### Table of minimum direct gaps, crystals that contain silicon

The table below lists the minimum direct gaps of 16 crystals that contain silicon, calculated with WC in SIESTA. The geometries were not relaxed in these calculations but taken from an earlier relaxation with PBEsol. The mean atomic mass is not a product of the calculations. It is fixed by the chemical formula.

<table>
<tr><th>crystal</th><th>structure</th><th>mean atomic mass (u)</th><th>minimum direct gap (eV)</th></tr>
<tr><td>TiPdSi</td><td>half-Heusler</td><td>60.8</td><td>1.49</td></tr>
<tr><td>HfSiC2</td><td>P3m1</td><td>57.6</td><td>1.03</td></tr>
<tr><td>MgSiAs2</td><td>I-42d</td><td>50.6</td><td>1.21</td></tr>
<tr><td>SiGe</td><td>R-3m</td><td>50.4</td><td>0.98</td></tr>
<tr><td>HfSiO4</td><td>I4_1/amd</td><td>45.1</td><td>5.59</td></tr>
<tr><td>Si2GeSn3N8</td><td>Imm2</td><td>42.6</td><td>0.85</td></tr>
<tr><td>ZrSiO4</td><td>P4/nbm</td><td>30.6</td><td>3.42</td></tr>
<tr><td>Si3Ge3N8</td><td>C2</td><td>29.6</td><td>3.03</td></tr>
<tr><td>SiGeO4</td><td>I4_1md</td><td>27.5</td><td>2.82</td></tr>
<tr><td>TiSiC2</td><td>P3m1</td><td>25.0</td><td>1.09</td></tr>
<tr><td>SrLi2SiO4</td><td>P3_121</td><td>24.2</td><td>4.97</td></tr>
<tr><td>Sc2Si2O7</td><td>C2/m</td><td>23.5</td><td>4.52</td></tr>
<tr><td>SiO2</td><td>I-4m2</td><td>20.0</td><td>6.51</td></tr>
<tr><td>SiO2</td><td>P3_221</td><td>20.0</td><td>6.05</td></tr>
<tr><td>Si2CN4</td><td>Aea2</td><td>17.7</td><td>4.23</td></tr>
<tr><td>SiCO4</td><td>P2_1</td><td>17.3</td><td>6.37</td></tr>
</table>

The minimum direct gap ranges from 0.85 eV for Si2GeSn3N8 to 6.51 eV for SiO2 (I-4m2). In most cases, a crystal with a higher mean atomic mass has a smaller minimum direct gap. The tendency does not hold for TiPdSi and Si2GeSn3N8. Although the mean atomic mass of TiPdSi is higher (60.8 u, compared with 42.6 u), its minimum direct gap of 1.49 eV is larger than the 0.85 eV of Si2GeSn3N8. The 8 crystals that contain oxygen have a mean minimum direct gap of 5.03 eV, the remaining ones a mean of 1.74 eV.